## Calculated Poisson's ratio and volume per atom for crystals that contain lanthanum

Here you will find calculated values of the Poisson's ratio and volume per atom for 17 crystals that contain lanthanum. The calculations were done with PBEsol in VASP. The column with the mean atomic mass is derived from the formula of each crystal rather than calculated.

| crystal | structure | Poisson's ratio | mean atomic mass (u) | volume per atom (Å³) |
|---|---|---|---|---|
| LaY2Cu3O6 | C2/m | 0.3786 | 50.3 | 15.9 |
| CaLa3 | Cu3Au type | 0.2583 | 114.2 | 35.2 |
| LaScP2 | P4/mmm | 0.2439 | 61.5 | 22.7 |
| LaAl3Ag2 | P6/mmm | 0.2534 | 72.6 | 19.4 |
| La2SeS | P4/mmm | 0.2956 | 97.2 | 25.9 |
| LiLaSi | P6_3/mmc | 0.2065 | 58.0 | 22.4 |
| SrLa3 | Cu3Au type | 0.2501 | 126.1 | 37.2 |
| LaRh2Si2 | I4/mmm | 0.2503 | 80.2 | 17.1 |
| La4SbP3 | Pm-3m | 0.2567 | 96.3 | 28.5 |
| LaYAl2O6 | P4/mmm | 0.2261 | 37.8 | 10.3 |
| La2MnCdO6 | R-3 | 0.3837 | 54.1 | 12.7 |
| LaScIn2O6 | P-6m2 | 0.4143 | 51.0 | 14.6 |
| LaCdHg2 | Heusler | 0.3647 | 163.1 | 24.3 |
| LaZn | CsCl type | 0.2840 | 102.1 | 25.1 |
| La2AsP | P4/mmm | 0.2532 | 95.9 | 27.6 |
| La4P3S | Pm-3m | 0.2568 | 85.1 | 26.1 |
| LaHg | CsCl type | 0.3685 | 169.8 | 28.4 |

LaScIn2O6 has the highest Poisson's ratio in this set, 0.4143, while LiLaSi has the lowest, 0.2065. The Poisson's ratio does not follow the volume per atom in any clear way here. The mean Poisson's ratio is 0.3507 for the 4 crystals that contain oxygen and 0.2725 for all the others. With a volume per atom of 28.5 Å³ for La4SbP3 and 28.4 Å³ for LaHg, the two are close in this respect. Their Poisson's ratio, however, differs clearly, at 0.2567 against 0.3685. Some of these crystals exist only on paper, and calculations of this kind do not show which of them can be made.